For this exercise we calculated the Debye temperature, bulk modulus, band gap and Poisson's ratio of 8 crystals that contain silicon with r2SCAN, using VASP, and collected the results in the table.

| crystal | structure | elastic Debye temperature (K) | bulk modulus (GPa) | band gap (eV) | Poisson's ratio |
|---|---|---|---|---|---|
| TiSi3O8 | Pmmm | 1060 | 282.8 | 1.5 | 0.2349 |
| Si7C | I-42m | 740 | 117.2 | 0.6 | 0.2078 |
| Si3Ge4Sn | P-43m | 404 | 75.3 | 0.5 | 0.2098 |
| Si3Sn | Fmm2 | 391 | 72.1 | 0.3 | 0.2641 |
| PtRhSi | half-Heusler | 359 | 232.9 | 0.0 | 0.3375 |
| Si5C | P3m1 | 695 | 108.9 | 0.0 | 0.2251 |
| Nb6SiPb | Pm-3 | 335 | 175.7 | 0.0 | 0.3404 |
| IrSi2 | fluorite | 231 | 198.6 | 0.0 | 0.4377 |

Compare the Debye temperature with the band gap: where one is higher, the other is usually larger too. Si5C and Si3Sn go against this. The Debye temperature is higher for Si5C (695 K) than for Si3Sn (391 K), whereas the band gap of Si5C, 0.0 eV, is smaller than that of Si3Sn, 0.3 eV.